The table below lists the layer spacing and energy above the bulk of 12 sheets that contain antimony, calculated with rev-vdW-DF2 in VASP.

```json
[
  {"crystal": "LiSbO2", "form": "4 layers", "layer spacing (Å)": 4.262, "energy above the bulk (J/m²)": 0.2},
  {"crystal": "NbSbSe4", "form": "2 layers", "layer spacing (Å)": 6.163, "energy above the bulk (J/m²)": 0.3},
  {"crystal": "VSbS4", "form": "3 layers", "layer spacing (Å)": 5.768, "energy above the bulk (J/m²)": 0.3},
  {"crystal": "Bi3SbTe6", "form": "2 layers", "layer spacing (Å)": 10.291, "energy above the bulk (J/m²)": 0.3},
  {"crystal": "Bi3SbTeSe3S2", "form": "2 layers", "layer spacing (Å)": 9.642, "energy above the bulk (J/m²)": 0.3},
  {"crystal": "GaSb3Te2SeS3", "form": "2 layers", "layer spacing (Å)": 9.326, "energy above the bulk (J/m²)": 0.4},
  {"crystal": "InSbTe2Se", "form": "3 layers", "layer spacing (Å)": 9.838, "energy above the bulk (J/m²)": 0.4},
  {"crystal": "InSbTe3", "form": "2 layers", "layer spacing (Å)": 10.037, "energy above the bulk (J/m²)": 0.4},
  {"crystal": "InGeSbTe4", "form": "2 layers", "layer spacing (Å)": 13.472, "energy above the bulk (J/m²)": 0.4},
  {"crystal": "AlCuSb4Te8", "form": "2 layers", "layer spacing (Å)": 13.400, "energy above the bulk (J/m²)": 0.4},
  {"crystal": "GeSb2Se4", "form": "2 layers", "layer spacing (Å)": 13.084, "energy above the bulk (J/m²)": 0.4},
  {"crystal": "ScGe2SbS5", "form": "2 layers", "layer spacing (Å)": 15.341, "energy above the bulk (J/m²)": 0.4}
]
```

A larger layer spacing tends to come with a higher energy above the bulk in this table. Bi3SbTe6 and GaSb3Te2SeS3 go against this: Bi3SbTe6 has a layer spacing of 10.291 Å and GaSb3Te2SeS3 one of 9.326 Å, but the energy above the bulk is 0.3 J/m² for Bi3SbTe6 and 0.4 J/m² for GaSb3Te2SeS3, so that of Bi3SbTe6 is lower. Looking at the layer spacing, LiSbO2 is at the low end of the table with 4.262 Å and ScGe2SbS5 at the high end with 15.341 Å.